### Band gap, work function, energy above the bulk and mean nearest-neighbour distance in a set of single layers that contain selenium

Using VASP with PBE+D3(BJ), we calculated the band gap, work function, energy above the bulk and mean nearest-neighbour distance for 6 single layers that contain selenium. The table shows what came out.

| crystal | band gap (eV) | work function (eV) | energy above the bulk (J/m²) | mean nearest-neighbour distance (Å) |
|---|---|---|---|---|
| HfTiSe3S | 0.000 | 5.33 | 0.47 | 2.531 |
| HfTaPtSe6 | 0.000 | 4.57 | 0.49 | 2.549 |
| WMo3Te7Se | 0.000 | 4.36 | 0.59 | 2.710 |
| CoSe | 0.000 | 4.25 | 0.68 | 2.309 |
| TaSn3Se8 | 0.000 | 5.26 | 0.38 | 2.662 |
| Bi3Se4 | 0.000 | 4.51 | 0.39 | 2.903 |

On the whole, the energy above the bulk goes down as the work function goes up: where the work function is larger, the energy above the bulk tends to be lower. The tendency does not hold everywhere. Compare HfTiSe3S and TaSn3Se8: the work function is 5.33 eV for HfTiSe3S and 5.26 eV for TaSn3Se8, while the energy above the bulk is 0.47 J/m² for HfTiSe3S and 0.38 J/m² for TaSn3Se8, so the energy above the bulk of HfTiSe3S is higher. Of the crystals in the table, CoSe has the highest energy above the bulk, at 0.68 J/m², and TaSn3Se8 has the lowest energy above the bulk, at 0.38 J/m².